# Work function and density of states near the Fermi level across a set of films that contain cobalt

We calculated the work function and density of states near the Fermi level of 19 films that contain cobalt with PBE, running the calculations in SIESTA 5.4.2. The table gathers the results. The geometry of each crystal comes from an earlier relaxation with PBEsol, a separate method.

```
crystal          crystal structure                     film  work function (eV)  DOS within 0.2 eV of the Fermi level (states/eV per atom)
CoAuSb4(110)                  P2/m                    9.5 Å               4.404                                                        0.4
CoNiSi4(11-20)                R-3m                    7.5 Å               4.822                                                        0.4
Al3CoRhRu(010)                Amm2                   10.3 Å               4.573                                                        0.5
CoSi2(111)                fluorite                   12.3 Å               4.921                                                        0.5
CoCu3Sn4(10-10)              P-3m1                   10.4 Å               4.061                                                        0.6
GaCoAgSb(100)               Pmn2_1                    9.4 Å               4.214                                                        0.7
TiAlCoNi(110)                 P4mm                    6.2 Å               4.074                                                        0.7
TiCoSi(010)                   Pnma                    5.5 Å               4.199                                                        0.8
FeCo(110)                CsCl type                    6.0 Å               4.658                                                        0.8
TaAlCo2(110)                P4/mmm                    5.9 Å               4.134                                                        0.8
FeCo2Ge(110)               Heusler                    4.0 Å               4.448                                                        0.9
Co2Ir(0001)                      –  12 Å, Ir at the surface               5.097                                                        1.0
CoAg(11-20)                   R-3m                    8.0 Å               3.872                                                        1.1
CoNiCu(010)                   Imm2                    8.8 Å               4.444                                                        1.2
CoPd(11-20)                WC type                    9.3 Å               4.265                                                        1.2
FeCo2Ru(010)                     –   8 Å, Ru at the surface               4.874                                                        1.3
MnFeCo(100)                   Fmm2                    6.8 Å               3.527                                                        1.3
AlCo(11-20)                WC type                    4.1 Å               3.866                                                        1.3
Co3Si(0001)               P6_3/mmc                    3.9 Å               4.769                                                        2.4
```

The density of states near the Fermi level and the work function do not follow each other in any clear way across these crystals.